This memo covers 11 crystals that contain germanium. Their effective hole masses were calculated with GPAW 26.7.0 using PBE, and the results are tabulated below. Relaxed structures from PBEsol served as the starting point for these calculations. The mean atomic mass is derived from the formula, not from the calculations.

```
crystal            hole mass (mₑ)  mean atomic mass (u)
GePbTeSe (R3m)               0.11                121.60
BaLiAgGeSe4 (I-4)            0.57                 80.08
Si5Ge6Sn (C2)                0.13                 57.91
Si6Ge5Sn (P31m)              0.16                 54.20
HfGeSn2O8 (Pmmm)             1.89                 51.38
Zr2GeSnO8 (I-42m)            2.05                 41.81
Zn2GeSnO6 (R3)               2.67                 41.81
Ti2GeSnO8 (P-1)              2.01                 34.59
Ge2SiN4 (Pm)                 1.49                 32.77
Si2GeSnO8 (Pmmm)             1.45                 31.29
Al4GeO8 (C2/m)               4.81                 23.73
```

For effective hole mass, the extremes are Al4GeO8 at 4.81 mₑ and GePbTeSe at 0.11 mₑ, the former being the largest and the latter the smallest in the table. A higher mean atomic mass tends to go with a smaller effective hole mass, although not in every case. Compare Zr2GeSnO8 with Si2GeSnO8: mean atomic mass 41.81 u against 31.29 u, effective hole mass 2.05 mₑ against 1.45 mₑ. Here the higher mean atomic mass comes with a larger effective hole mass, contrary to the tendency. For the 6 entries that contain oxygen, the mean effective hole mass is 2.48 mₑ. The remaining entries have a mean of 0.49 mₑ.